**A comparison of ionisation energy, band gap and electron affinity in films with (11-20) faces**

Listed below are the ionisation energy, band gap and electron affinity of 14 films with (11-20) faces, as obtained from calculations at the HSE06 level with VASP. Structural relaxation was carried out beforehand with a different method, PBEsol.

```
crystal             crystal structure                     film  ionisation energy (eV)  band gap (eV)  electron affinity (eV)
TiSiC2(11-20)                     R3m                    4.8 Å                   4.558           0.85                    3.71
Al2PN(11-20)                      R3m                    8.6 Å                   5.441           1.43                    4.01
GaAs(11-20)                  wurtzite                    6.0 Å                   5.728           1.48                    4.25
Ge3TeSeS(11-20)                  P3m1                    4.0 Å                   5.145           1.49                    3.66
SiGe(11-20)                      P3m1          7.9 Å, H-capped                   5.016           1.87                    3.14
GaInSb2(11-20)                   P3m1                    4.5 Å                   5.446           1.90                    3.55
GaInAs2(11-20)                    R3m                    4.2 Å                   5.568           2.28                    3.29
Hg2SeS(11-20)                    P3m1                    4.3 Å                   6.064           2.31                    3.76
NaS(11-20)                   P6_3/mmc                    6.7 Å                   4.738           2.44                    2.30
Ga4InP5(11-20)                    R3m                    3.9 Å                   5.983           2.53                    3.45
Zn3Cd2SeS4(11-20)                 R3m                    7.9 Å                   6.597           3.00                    3.60
Ca6Zn4S5F10(11-20)                  –  10 Å, Zn at the surface                   7.147           3.82                    3.33
MgZn2S3(11-20)                   P3m1                    3.9 Å                   6.867           4.06                    2.81
KNaI2(11-20)                     R-3m                    9.4 Å                   6.242           4.42                    1.82
```

The electron affinity ranges from 1.82 eV for KNaI2(11-20) to 4.25 eV for GaAs(11-20). Crystals with a larger electron affinity tend to have a smaller band gap, although the trend is not without exceptions. Zn3Cd2SeS4(11-20) and SiGe(11-20) go against this tendency. Zn3Cd2SeS4(11-20) has the larger electron affinity of the two (3.60 eV against 3.14 eV). Yet its band gap is larger: 3.00 eV against 1.87 eV. For Ge3TeSeS(11-20) the electron affinity is 3.66 eV, for Zn3Cd2SeS4(11-20) it is 3.60 eV, practically the same. Their band gap, however, is 1.49 eV and 3.00 eV respectively.